# Table of reflectance at 589 nm and effective electron mass: crystals of four elements

The table lists reflectance at 589 nm and effective electron mass for 7 crystals of four elements, calculated with HSE06 in VASP 6.6.1.

| crystal | structure | reflectance at 589 nm (%) | electron mass (mₑ) |
|---|---|---|---|
| MgBe3Ge4P8 | C2 | 27.0 | 0.613 |
| Ba2TaBiO6 | C2/m | 13.8 | 0.485 |
| LaYAl2O6 | P4/mmm | 10.9 | 0.455 |
| Ga2TeSeS | Cc | 19.8 | 0.398 |
| Ba2BiSbO6 | R-3 | 13.2 | 0.349 |
| Mg2GaAgS4 | I-42m | 14.0 | 0.237 |
| CdCu2SiTe4 | I-42m | 29.7 | 0.118 |

- Of all entries, CdCu2SiTe4 has the highest reflectance at 589 nm (29.7 %) and LaYAl2O6 the lowest (10.9 %).
- In this table, reflectance at 589 nm and effective electron mass show no clear relation.
- The reflectance at 589 nm of Ba2TaBiO6 (13.8 %) is close to that of Mg2GaAgS4 (14.0 %). Their effective electron masses, 0.485 mₑ and 0.237 mₑ, are not.